# Defect formation energy, maximum shift of a host atom and outward shift of the neighbours of point defects in crystals that contain magnesium

The table covers 18 point defects in crystals that contain magnesium. Its columns give the defect formation energy, maximum shift of a host atom and outward shift of the neighbours, computed with SevenNet-0 in SevenNet.

| crystal | crystal structure | defect | defect formation energy (eV) | max. shift of a host atom (Å) | mean outward shift of neighbours (Å) |
|---|---|---|---|---|---|
| MgSiN2 | P3m1 | Si-on-Mg antisite, cell of 36 atoms | −0.13 | 0.288 | −0.21 |
| Mg5Hg3 | P6_3/mcm | Mg vacancy (8-fold site), cell of 31 atoms | 0.21 | 0.177 | −0.06 |
| Mg8SiGe3 | Pm-3m | Si-on-Ge antisite, cell of 24 atoms | 0.52 | 0.019 | −0.02 |
| MgSn2Se2S | P-3m1 | Sn-on-S antisite, cell of 24 atoms | 1.31 | 0.071 | 0.07 |
| Mg2Si | antifluorite | Mg-on-Si antisite, cell of 48 atoms | 1.75 | 0.142 | 0.14 |
| Mg2ZnCuO4 | P-6m2 | O vacancy (next to 3 Cu and 2 Mg), cell of 31 atoms | 2.41 | 0.133 | 0.02 |
| MgZnCd2S4 | P3m1 | Zn vacancy, cell of 31 atoms | 3.47 | 0.104 | 0.06 |
| Mg3CdF8 | P2/m | F vacancy (site 3 of 4), cell of 23 atoms | 3.98 | 2.701 | 0.00 |
| MgZn3O4 | Pm-3m | O vacancy (next to 6 Zn), cell of 31 atoms | 4.46 | 0.120 | −0.12 |
| Mg3ZnO4 | R-3m | Zn vacancy, cell of 31 atoms | 4.75 | 0.095 | 0.08 |
| MgZn2O3 | I-4m2 | Zn vacancy, cell of 29 atoms | 5.56 | 0.304 | 0.29 |
| MgZnCdO3 | P3m1 | O vacancy (next to 3 Mg and 1 Zn), cell of 35 atoms | 5.57 | 0.310 | −0.02 |
| MgHgF4 | Cmmm | Hg-on-Mg antisite, −0.8% biaxial strain in the (100) plane, cell of 24 atoms | 6.32 | 0.411 | 0.24 |
| Mg4ZnO5 | C2/m | O vacancy (next to 6 Mg), cell of 29 atoms | 7.40 | 0.031 | 0.03 |
| MgS | P3m1 | S-on-Mg antisite (site 7 of 8), cell of 64 atoms | 7.46 | 0.139 | 0.12 |
| MgZnO2 | Pmc2_1 | Mg vacancy, cell of 31 atoms | 7.69 | 0.626 | 0.34 |
| MgZnSn2O6 | R3 | Sn vacancy (site 1 of 2), cell of 39 atoms | 9.32 | 0.322 | 0.25 |
| MgZnGe2O6 | R3 | Ge vacancy (site 1 of 2), cell of 39 atoms | 9.83 | 0.362 | 0.25 |

On the whole, a crystal with a higher defect formation energy also has a larger outward shift of the neighbours. This is a tendency, not a law. The O vacancy in MgZnCdO3 and the Mg-on-Si antisite in Mg2Si break the pattern. With 5.57 eV against 1.75 eV, the O vacancy in MgZnCdO3 has the higher defect formation energy. Its outward shift of the neighbours of −0.02 Å is smaller than the 0.14 Å of the Mg-on-Si antisite in Mg2Si.

The same happens with the O vacancy in MgZn3O4 and the Sn-on-S antisite in MgSn2Se2S. Of the two, the O vacancy in MgZn3O4 has the higher defect formation energy: 4.46 eV as against 1.31 eV. But the outward shift of the neighbours of the O vacancy in MgZn3O4 is smaller than that of the Sn-on-S antisite in MgSn2Se2S, at −0.12 Å as against 0.07 Å. A near match in defect formation energy (5.56 eV for the Zn vacancy in MgZn2O3, 5.57 eV for the O vacancy in MgZnCdO3) does not mean a near match in outward shift of the neighbours. Here it is 0.29 Å against −0.02 Å.

The defect energies are for neutral defects. Atoms added or removed come from, or go to, the pure elements.